## Calculated minimum direct gaps of crystals of space group P-6m2

For 6 crystals of space group P-6m2 we compute the minimum direct gaps with r2SCAN, using VASP 6.6.1, and collect the results in the table below. A relaxation with PBE+D3(BJ) precedes these calculations and fixes the crystal structures. The mean atomic mass does not come from the calculations. It follows directly from the formula.

| crystal | mean atomic mass (u) | minimum direct gap (eV) |
|---|---|---|
| AlBN2 | 16 | 2.896 |
| GaAlN2 | 31 | 2.222 |
| WMoO4 | 57 | 1.471 |
| WMoS4 | 68 | 1.649 |
| W3MoS8 | 75 | 1.602 |
| WMoSe4 | 99 | 1.440 |

The minimum direct gap spans a range from 1.440 eV for WMoSe4 to 2.896 eV for AlBN2. Crystals with a larger minimum direct gap mostly have a lower mean atomic mass. One exception concerns WMoS4 and WMoO4: WMoS4 has the larger minimum direct gap, 1.649 eV compared with 1.471 eV, but its mean atomic mass, 68 u, is higher than the 57 u of WMoO4. We find no steady trend in the minimum direct gap when a single element moves down its group: WMoO4 1.471 eV, WMoS4 1.649 eV, WMoSe4 1.440 eV.